The table below collects the formation energy, Fermi velocity and density of states near the Fermi level for 13 crystals of space group P2/m. Every value comes from a PBE calculation carried out in Quantum ESPRESSO.

\begin{tabular}{lrrr}
\hline
crystal & formation energy (eV/atom) & mean Fermi velocity (×10⁵ m/s) & DOS within 0.2 eV of the Fermi level (states/eV per atom) \\
\hline
Al2CuPt & -0.479 & 7.3 & 0.325 \\
AlCu2Pt & -0.414 & 6.5 & 0.344 \\
AlNiCu2 & -0.238 & 5.3 & 0.454 \\
Al2CuAu & -0.199 & 9.3 & 0.319 \\
AlCoCu2 & -0.131 & 3.8 & 0.559 \\
Fe2NiPt & -0.085 & 3.1 & 0.881 \\
NbW3 & -0.061 & 7.6 & 0.379 \\
Ti2FeMo & -0.053 & 3.1 & 1.124 \\
Al2CuAg & -0.052 & 8.9 & 0.330 \\
Fe2CoPt & -0.049 & 2.8 & 1.006 \\
CoNiCu2 & 0.142 & 2.6 & 1.044 \\
Mn2CoNi & 0.144 & 2.1 & 1.494 \\
AgW3 & 0.470 & 3.7 & 0.653 \\
\hline
\end{tabular}

- Across the table, crystals with a higher density of states near the Fermi level tend to have a lower Fermi velocity, although the trend is not strict.
- One departure from this trend is Ti2FeMo: its density of states near the Fermi level of 1.124 states/eV per atom is higher than that of Fe2CoPt (1.006 states/eV per atom), yet its Fermi velocity, 3.1 ×10⁵ m/s, is higher than the 2.8 ×10⁵ m/s of Fe2CoPt.
- The Fermi velocity is highest for Al2CuAu, with 9.3 ×10⁵ m/s, and lowest for Mn2CoNi, with 2.1 ×10⁵ m/s.
- Taken together, the 6 crystals in the table that contain aluminium reach a mean Fermi velocity of 6.8 ×10⁵ m/s, while the others average 3.6 ×10⁵ m/s.